### Table of work function, density of states near the Fermi level and surface energy for films that contain nitrogen

This table holds calculated work function, density of states near the Fermi level and surface energy for 11 films that contain nitrogen. The method was PBEsol, run in the unnamed code.

```
crystal,crystal structure,film,work function (eV),DOS within 0.2 eV of the Fermi level (states/eV per atom),surface energy (J/m²)
Y4HfN5(110),I4/m,10.7 Å,1.550,0.188,1.845
MoN(11-20),P6_3/mmc,7.1 Å,4.288,0.602,2.701
ZrTi2NbN4(11-20),R3m,4.6 Å,3.362,0.595,2.853
ZrMoN2(11-20),P-6m2,6.0 Å,3.687,0.918,1.948
ZrCrCN(11-20),P3m1,6.0 Å,3.094,0.673,1.407
HfMoN2(11-20),P-6m2,8.9 Å,3.962,0.610,1.687
NbVN2(110),Cmc2_1,11.8 Å,2.945,0.509,3.292
BaN2(010),C2/c,4.4 Å,1.756,0.547,0.706
HfTiNbN3(010),Imm2,6.5 Å,2.634,0.344,1.580
ZrHf2TiN4(010),C2/m,7.9 Å,3.309,0.561,2.970
ZrV2CN2(11-20),P3m1,6.1 Å,3.606,0.512,2.398
```

The density of states near the Fermi level tends to follow the work function. It is mostly higher where the work function is larger. ZrV2CN2(11-20) is an exception. Its work function is larger than that of ZrCrCN(11-20), 3.606 eV against 3.094 eV. Yet its density of states near the Fermi level is lower, 0.512 states/eV per atom against 0.673 states/eV per atom. 3 crystals in the table contain molybdenum. Their mean density of states near the Fermi level is 0.710 states/eV per atom. The others average 0.491 states/eV per atom.